**Maximum zone-centre phonon frequency without LO shift, mean nearest-neighbour distance, Young's modulus and formation energy for a set of crystals that contain silicon**

What follows is a table of 15 crystals that contain silicon with their maximum zone-centre phonon frequency without LO shift, mean nearest-neighbour distance, Young's modulus and formation energy, each value calculated with PET-OMat-S in UPET.

| crystal | structure | max. phonon at Γ, no LO shift (cm⁻¹) | mean nearest-neighbour distance (Å) | Young's modulus (GPa) | formation energy (eV/atom) |
|---|---|---|---|---|---|
| HfCoIrSi2 | Cmme | 527.89 | 2.41 | 236 | -0.80 |
| YbNi2SiGe | I4mm | 369.79 | 2.45 | 139 | -0.74 |
| ZrTa3Si4 | Pm | 434.52 | 2.54 | 259 | -0.56 |
| TiCo2PtSi4 | Pm | 406.90 | 2.35 | 153 | -0.49 |
| ZrNiSi2 | P4/mmm | 356.14 | 2.72 | 145 | -0.48 |
| Co4NiSi10 | I4/m | 385.72 | 2.31 | 166 | -0.45 |
| TiNbSi2 | Pmmm | 387.60 | 2.60 | 167 | -0.44 |
| CoPdSi2 | P2_1 | 352.70 | 2.40 | 145 | -0.41 |
| Ni3Ru2Si10 | I4/mmm | 380.14 | 2.38 | 100 | -0.35 |
| VCr3Si4 | R3 | 465.55 | 2.34 | 260 | -0.32 |
| Re2SiGe | P2_1 | 427.14 | 2.44 | 233 | -0.06 |
| HfSiC2 | R3m | 762.56 | 1.98 | 146 | -0.03 |
| HfSi5Ge2C4 | Pmm2 | 720.46 | 2.05 | 113 | 0.13 |
| Si4GeC3 | P-43m | 662.48 | 2.00 | 274 | 0.19 |
| TaSi2Ge2C | Imm2 | 771.66 | 2.18 | 96 | 0.29 |

The formation energy ranges from -0.80 eV/atom for HfCoIrSi2 up to 0.29 eV/atom for TaSi2Ge2C. The formation energy tends to move opposite to the mean nearest-neighbour distance, in the sense that crystals whose mean nearest-neighbour distance is larger mostly have a lower formation energy. An example that does not follow the pattern is Re2SiGe, whose mean nearest-neighbour distance of 2.44 Å exceeds the 2.31 Å of Co4NiSi10, while the formation energy of Re2SiGe (-0.06 eV/atom) is higher than that of Co4NiSi10 (-0.45 eV/atom). With a mean nearest-neighbour distance of 2.45 Å, YbNi2SiGe is almost level with Re2SiGe at 2.44 Å, but the formation energy is -0.74 eV/atom for YbNi2SiGe and -0.06 eV/atom for Re2SiGe. Among the crystals that contain carbon, of which there are 4, the mean formation energy comes to 0.14 eV/atom. The other crystals have a mean of -0.46 eV/atom.